Calculated values of the band gaps follow for 11 crystals of space group P2_1/c. The method is GLLB-SC, and the program is GPAW. The crystal structures had been relaxed with PBE beforehand. The column of mean atomic mass is derived from the formula and is not a result of the calculations.

| crystal | mean atomic mass (u) | band gap (eV) |
|---|---|---|
| GePSe3 | 68 | 2.578 |
| SiGeO4 | 27 | 4.828 |
| NbNO | 41 | 3.189 |
| CsBSe3 | 76 | 3.046 |
| BaGa2As2 | 85 | 1.951 |
| Na2ZnS2 | 35 | 4.522 |
| GeSnO4 | 43 | 2.542 |
| SnPSe3 | 77 | 2.243 |
| HfSnO4 | 60 | 4.786 |
| TaNO | 70 | 3.538 |
| HfS2 | 81 | 1.882 |

Highest value of band gap: SiGeO4, 4.828 eV. Lowest value: HfS2, 1.882 eV. Crystals with a higher mean atomic mass mostly have a smaller band gap. An exception: TaNO, with a higher mean atomic mass than GeSnO4 (70 u against 43 u), has a band gap of 3.538 eV, which is larger than the 2.542 eV of GeSnO4. For the 5 crystals that contain oxygen, the band gap averages 3.777 eV, compared with 2.704 eV for all others.